Results for tin-doped crystals: density of states near the Fermi level and substitution energy

Below are the density of states near the Fermi level and substitution energy of 10 tin-doped crystals. All values were calculated at the PBEsol level with GPAW.

| crystal | crystal structure | defect | DOS within 0.4 eV of the Fermi level (states/eV per atom) | substitution energy (eV) |
|---|---|---|---|---|
| GaBSb2 | R3m | Sn-doped, cell of 28 atoms | 0.107 | -0.263 |
| Ti4AlGa3 | Pmmm | Sn-doped, cell of 32 atoms | 0.749 | 0.480 |
| Al2Ni | CdI2 type | Sn-doped, cell of 27 atoms | 0.444 | 0.837 |
| MnCuSb | I-4m2 | Sn-doped, cell of 24 atoms | 0.391 | -0.086 |
| Ga | Cmce | Sn-doped, cell of 32 atoms | 0.240 | 0.167 |
| ZnSiBiAs | R3m | Sn-doped, cell of 28 atoms | 0.167 | 1.302 |
| Al2Cu | CdI2 type | Sn-doped, cell of 27 atoms | 0.263 | 0.691 |
| Ti3AlCo4 | Im-3m | Sn-doped, cell of 32 atoms | 0.890 | 1.099 |
| NaAlSi | P4/nmm | Sn-doped, cell of 24 atoms | 0.177 | 0.794 |
| AlNi4As3 | P-6m2 | Sn-doped, cell of 32 atoms | 0.528 | 0.428 |

At the upper end of the substitution energy values is Sn-doped ZnSiBiAs with 1.302 eV. At the lower end is Sn-doped GaBSb2 with -0.263 eV. The substitution energy does not follow the density of states near the Fermi level in any recognisable pattern here. Of the crystals listed, 3 contain gallium. Their mean substitution energy is 0.128 eV, while the others have a mean of 0.724 eV. Only neutral defects are considered here, and the energies assume exchange of atoms with the pure elements.